Using MACE with MACE-MPA-0, we computed estimated Vickers hardness, transverse speed of sound and minimum optical phonon frequency for 6 crystals that contain silicon. The values follow.

```
crystal    structure  estimated Vickers hardness (GPa)  transverse speed of sound (km/s)  min. optical phonon at Γ (cm⁻¹)
SiGe4C5           Cm                             13.21                              4.10                           102.51
SiGe4Sn         P2_1                              5.26                              2.66                            67.03
Si11Sn          P3m1                              6.49                              3.97                            50.08
Si2Ge3Sn        Imm2                              4.62                              2.59                            75.78
Si5Sn2C         Cmm2                              3.62                              2.48                            67.50
Si3Ge3Sn2         Cm                              4.43                              2.54                            59.32
```

In this set, the estimated Vickers hardness does not follow the minimum optical phonon frequency in any clear way.